**A table of maximum shift of a host atom and defect formation energy for point defects in crystals that contain zinc**

The table below lists the maximum shift of a host atom and defect formation energy of 10 point defects in crystals that contain zinc, all calculated with PBE in VASP.

| crystal | crystal structure | defect | max. shift of a host atom (Å) | defect formation energy (eV) |
|---|---|---|---|---|
| MgZn3O4 | I-42m | Mg-on-Zn antisite (site 1 of 2), cell of 32 atoms | 0.022 | −2.426 |
| Li3Zn2SbO6 | C2/m | Li-on-Zn antisite, cell of 36 atoms | 0.164 | 0.160 |
| Mn2ZnSe4 | spinel | Mn-on-Zn antisite, cell of 28 atoms | 0.024 | 0.540 |
| ZnNi | P4/mmm | Ni-on-Zn antisite, +3% biaxial strain in the (001) plane, cell of 32 atoms | 0.055 | 1.062 |
| ZnPt5P | P4/mmm | Zn-on-P antisite, cell of 28 atoms | 0.071 | 1.846 |
| Zn2CdTe3 | Cm | Cd vacancy (site 2 of 2), cell of 35 atoms | 0.335 | 2.196 |
| Mg2Zn2CdO5 | R3m | Zn interstitial, cell of 31 atoms | 0.406 | 2.623 |
| MgZn5O6 | P3m1 | O vacancy (site 4 of 6), cell of 35 atoms | 0.261 | 3.704 |
| MgZnO2 | Amm2 | O vacancy (site 1 of 6), cell of 23 atoms | 0.428 | 4.836 |
| Mg3ZnO4 | P-6m2 | Mg vacancy (site 1 of 2), cell of 31 atoms | 0.215 | 7.670 |

There is a general tendency for the defect formation energy to be higher in crystals whose maximum shift of a host atom is larger, even if not every pair follows it. A case that runs against it is the Zn interstitial in Mg2Zn2CdO5, whose maximum shift of a host atom of 0.406 Å exceeds the 0.215 Å of the Mg vacancy in Mg3ZnO4, while its defect formation energy of 2.623 eV is lower than the value for the Mg vacancy in Mg3ZnO4, 7.670 eV. Of all the crystals in the table, the Mg vacancy in Mg3ZnO4 has the highest defect formation energy, 7.670 eV, and the Mg-on-Zn antisite in MgZn3O4 the lowest, −2.426 eV.

We treat the defects as neutral and take their energies for atoms exchanged with the pure elements.